# Change in volume per atom and distance to the site's neighbours of point defects in crystals that contain aluminium

Calculated values of change in volume per atom and distance to the site's neighbours are given below for 15 point defects in crystals that contain aluminium. All were obtained with PBE using the unnamed plane-wave code.

```
crystal     crystal structure                                                              defect  change in volume (%)  mean distance to neighbours (Å)
Cr4AlCuTe8              F-43m                                          Br-doped, cell of 28 atoms                   0.5                           2.8875
Al3Ga2                   C2/m                                          Li-doped, cell of 30 atoms                  -0.9                           2.8689
Zn2Al5                   C2/m                                          Ga-doped, cell of 35 atoms                   0.4                           2.8688
AlIn5As6                   Cm                                                            16.7% Sn                   4.4                           2.7864
Al5Mo                    R-3c                                          Cr-doped, cell of 48 atoms                  -0.6                           2.7603
Al3CuPt                  P3m1  Ag-doped, +2% biaxial strain in the (0001) plane, cell of 45 atoms                   0.2                           2.7462
TaAlCo2                P4/mmm                                                             12.5% V                  -1.1                           2.6604
AlIn4Sb3N2                R3m                                          Ge-doped, cell of 30 atoms                  -1.9                           2.6597
AlRh                CsCl type                                          Ir-doped, cell of 32 atoms                   0.1                           2.6034
Al7As5P2                  R3m                                          Ge-doped, cell of 42 atoms                   0.3                           2.4710
YSc2Al2N5                 R3m                                                             6.67% C                   0.8                           2.3213
AlN               zinc blende                                           S-doped, cell of 54 atoms                   2.3                           2.2198
ScAlO3                    R32                                           F-doped, cell of 40 atoms                   0.7                           2.1589
AlGa5N6                    R3                                                             16.7% O                   3.4                           2.0342
AlNi2O4              I4_1/amd                                          Co-doped, cell of 28 atoms                  -0.6                           1.9297
```

The change in volume per atom and the distance to the site's neighbours do not appear to be related in any clear way here.